The table lists electron affinity and minimum direct gap for 6 films that contain aluminium, all calculated with LDA in VASP 6.6.1. Before these runs the structures were relaxed with a different method, PBE.

| crystal | crystal structure | film | electron affinity (eV) | minimum direct gap (eV) |
|---|---|---|---|---|
| AlBAs2(11-20) | R3m | 16.7 Å | 4.65 | 0.7 |
| GaAlAs2(11-20) | R3m | 8.1 Å | 4.33 | 1.3 |
| InAlN2(010) | Pmc2_1 | 5.8 Å | 4.39 | 1.3 |
| Al2AsP(11-20) | R3m | 7.9 Å | 4.52 | 1.5 |
| AlN(0001) | P6_3/mmc | 14.6 Å | 2.29 | 3.3 |
| Al2O3(100) | C2/m | 5.8 Å | 3.27 | 4.1 |

Most crystals with a larger electron affinity have a smaller minimum direct gap, but the trend is not strict. The trend fails for Al2AsP(11-20) and GaAlAs2(11-20). Although the electron affinity of Al2AsP(11-20) is larger (4.52 eV, against 4.33 eV), its minimum direct gap is larger, at 1.5 eV against 1.3 eV. The 3 crystals that contain arsenic have a mean minimum direct gap of 1.2 eV, the others one of 2.9 eV. The largest minimum direct gap in the table is that of Al2O3(100) (4.1 eV), the smallest that of AlBAs2(11-20) (0.7 eV).